The table below lists the gap between filled and empty levels and maximum atomic spin moment of 17 point defects in crystals that contain aluminium, calculated with PBEsol in CP2K.

| crystal | crystal structure | defect | gap between filled and empty levels (eV) | max. spin moment of an atom (μB) |
|---|---|---|---|---|
| Al2AsP | R3m | Al vacancy (next to 3 As and 1 P), cell of 27 atoms | 0.000 | 0.477 |
| Sc2AlInO6 | R3 | Ce-doped, cell of 40 atoms | 1.988 | 1.012 |
| LaAlO3 | R-3c | V-doped, cell of 40 atoms | 1.308 | 2.080 |
| Al3InO6 | R3 | 16.7% N | 0.238 | 0.821 |
| Mg2Al3InO8 | R-3m | Al vacancy, cell of 27 atoms | 0.000 | 0.565 |
| Al2GaN3 | Cmc2_1 | Al vacancy (site 1 of 2), cell of 47 atoms | 0.506 | 0.690 |
| GaAl3N4 | P-43m | N vacancy, cell of 31 atoms | 0.000 | 0.279 |
| AlGa3In4N8 | P-4 | Ga vacancy (site 2 of 2), cell of 31 atoms | 0.000 | 0.309 |
| ScAl2GaN4 | Pm | N vacancy (next to 1 Al, 1 Ga and 2 Sc), cell of 31 atoms | 0.208 | 0.300 |
| Y2ScAlN4 | R3m | C-doped, cell of 32 atoms | 0.000 | 0.513 |
| LiAlH4 | P-43m | Cd-doped, cell of 48 atoms | 0.000 | 0.161 |
| Al2O3 | R-3c | Se-doped, cell of 40 atoms | 0.690 | 0.724 |
| Al3Ga3As4P2 | P3m1 | Ti-doped, cell of 36 atoms | 0.000 | 0.960 |
| AlGa2N3 | I-4m2 | Ga vacancy, cell of 29 atoms | 0.552 | 0.708 |
| Li2AlGaO4 | C2/m | Zn-doped, cell of 32 atoms | 0.000 | 0.155 |
| ScAlGaInO6 | R3 | Ga vacancy, cell of 39 atoms | 0.035 | 0.549 |
| YScAl4N6 | Cm | Al vacancy (site 2 of 2), cell of 35 atoms | 0.275 | 0.726 |

- On the whole, crystals with a larger gap between filled and empty levels also tend to have a larger maximum atomic spin moment, although the trend is not without exceptions.
- The N vacancy in ScAl2GaN4 is one case that doesn't fit. Its gap between filled and empty levels of 0.208 eV is larger than the 0.000 eV of Ti-doped Al3Ga3As4P2. Its maximum atomic spin moment of 0.300 μB is smaller than the 0.960 μB of Ti-doped Al3Ga3As4P2.
- The crystals the Ga vacancy in AlGa2N3 and Al3InO6 with 16.7% N also go against the tendency. With 0.552 eV against 0.238 eV, the Ga vacancy in AlGa2N3 has the larger gap between filled and empty levels of the two, but its maximum atomic spin moment (0.708 μB) is smaller than the 0.821 μB of Al3InO6 with 16.7% N.
- In the table, V-doped LaAlO3 has the largest maximum atomic spin moment and Zn-doped Li2AlGaO4 the smallest, with values of 2.080 μB and 0.155 μB respectively.